# Silicon-doped crystals: distance to the site's neighbours and change in volume per atom

Here we compare 8 silicon-doped crystals. For each one the table gives the distance to the site's neighbours and change in volume per atom. The values come from PBEsol calculations in the unnamed code.

```
crystal	crystal structure	defect	mean distance to neighbours (Å)	change in volume (%)
HgGeSb2	R3m	Si-doped, cell of 28 atoms	2.487	-2.736
Zn2GeSnAs4	I-4	Si-doped, cell of 40 atoms	2.385	-1.730
ZnGeAs2	I-42d	Si-doped, cell of 32 atoms	2.381	-0.388
Ga5SbAs4	Cm	Si-doped, cell of 30 atoms	2.384	-0.380
GaAs	I-4m2	Si-doped, +3% biaxial strain in the (001) plane, cell of 32 atoms	2.421	-0.291
Al3Ga4Sb7	R3m	Si-doped, cell of 42 atoms	2.637	0.473
NiO	R-3m	Si-doped, cell of 28 atoms	1.806	0.945
HfC	rock salt	Si-doped, cell of 54 atoms	2.460	1.687
```

The change in volume per atom of Si-doped HfC is 1.687 %. This is the largest value here. The smallest value belongs to Si-doped HgGeSb2, at -2.736 %. We find no clear link between the distance to the site's neighbours and the change in volume per atom in these crystals.